Data set of net spin moments per atom for crystals that contain oxygen

For 12 crystals that contain oxygen, the table reports the net spin moments per atom. These are calculated values: VASP was used with r2SCAN throughout. The calculations use structures that had first been relaxed with PBE+U. The mean atomic mass in the table is not a result of the calculations. It follows directly from the chemical formula.

| crystal | structure | mean atomic mass (u) | net moment per atom (μB) |
|---|---|---|---|
| Cs4CrSbO5 | Cm | 71.40 | 0.273 |
| NiPdPt2O6 | Cmmm | 65.13 | 0.000 |
| VCoSnO4 | Imma | 41.80 | 0.008 |
| Rb2BaV4O12 | P4/mmm | 37.05 | 0.000 |
| Sr4TiCr6O16 | I-43m | 35.79 | 0.592 |
| V6Fe4Cu2O17 | Cm | 32.00 | 0.767 |
| MnAlGaO4 | Imma | 30.81 | 0.000 |
| V4Mn2Fe3O18 | P-1 | 28.49 | 0.074 |
| V7MnO12F4 | Amm2 | 28.31 | 0.583 |
| K2VO3F | Pnma | 28.02 | 0.000 |
| NaScVO4 | Pmc2_1 | 26.13 | 0.143 |
| LiV2O4 | Imma | 24.69 | 0.429 |

Comparing the net spin moment per atom with the mean atomic mass across the table, no clear pattern appears.